Table of mean nearest-neighbour distance and minimum direct gap for crystals that contain oxygen

Table 1 lists the mean nearest-neighbour distance and minimum direct gap of 19 crystals that contain oxygen. I calculated all values with WC in Quantum ESPRESSO 7.5.

```
crystal       structure  mean nearest-neighbour distance (Å)  minimum direct gap (eV)
NaCNO               R3m                               1.5151                    4.637
BeO         zinc blende                               1.6474                    7.431
Al2O3              R-3c                               1.8651                    5.890
Al2MoO6        P4_2/mnm                               1.8921                    0.824
WO3           ReO3 type                               1.9023                    1.665
LaScAl2O6           R32                               1.9619                    3.856
In2MoO6        P4_2/mnm                               1.9667                    0.904
Zn3CdO4            Amm2                               1.9803                    0.233
LaAlO3             R-3c                               2.0210                    3.977
SrTiO3              R3m                               2.0695                    2.336
HfO2             rutile                               2.0794                    3.927
MgSc4CdO8         F-43m                               2.0841                    3.545
MgZnO2           P4/mmm                               2.1223                    2.797
Sr2SnPbO6          I4/m                               2.1760                    0.948
LaScO3             P3m1                               2.1774                    3.790
Lu2O3             P-3m1                               2.1814                    4.348
RbLaHf2O6        P4/mmm                               2.2098                    3.563
YInCO            P6_3mc                               2.2147                    1.089
Rb2O       antifluorite                               2.8990                    2.244
```

Knowing the mean nearest-neighbour distance of a crystal here gives no clear indication of its minimum direct gap. In this set, the minimum direct gap is largest for BeO and smallest for Zn3CdO4, at 7.431 eV and 0.233 eV respectively.